The following table contains calculated mean nearest-neighbour distance and ionisation energy for 11 films that contain sulfur. The calculations used PBEsol as implemented in GPAW 26.7.0.

\begin{tabular}{lrrrr}
\hline
crystal & crystal structure & film & mean nearest-neighbour distance (Å) & ionisation energy (eV) \\
\hline
AgGaS2(110) & I-42d & 4.0 Å & 2.29 & 6.3 \\
Li2S(11-20) & P6\_3/mmc & 7.8 Å & 2.31 & 5.0 \\
Li2Ga2Se3S(010) & Cm & 9.8 Å & 2.35 & 5.5 \\
Ge2SnS3(11-20) & P3m1 & 5.8 Å & 2.40 & 4.5 \\
Cd2SeS(11-20) & P3m1 & 6.3 Å & 2.50 & 6.0 \\
Cd2PbS3(100) & Imm2 & 8.4 Å & 2.53 & 5.1 \\
Cd3Se2S(010) & Imm2 & 6.4 Å & 2.53 & 5.7 \\
Cd2TeS(11-20) & – & 8 Å, Te at the surface & 2.56 & 5.7 \\
Na4SnS4(001) & P-42\_1c & 10.4 Å & 2.57 & 5.9 \\
CdPbSeS(11-20) & R3m & 8.1 Å & 2.65 & 4.9 \\
CsLuS2(11-20) & R-3m & 4.0 Å & 2.78 & 5.1 \\
\hline
\end{tabular}

No clear relation between the ionisation energy and the mean nearest-neighbour distance is apparent in the table. The mean nearest-neighbour distance ranges from 2.29 Å for AgGaS2(110) to 2.78 Å for CsLuS2(11-20).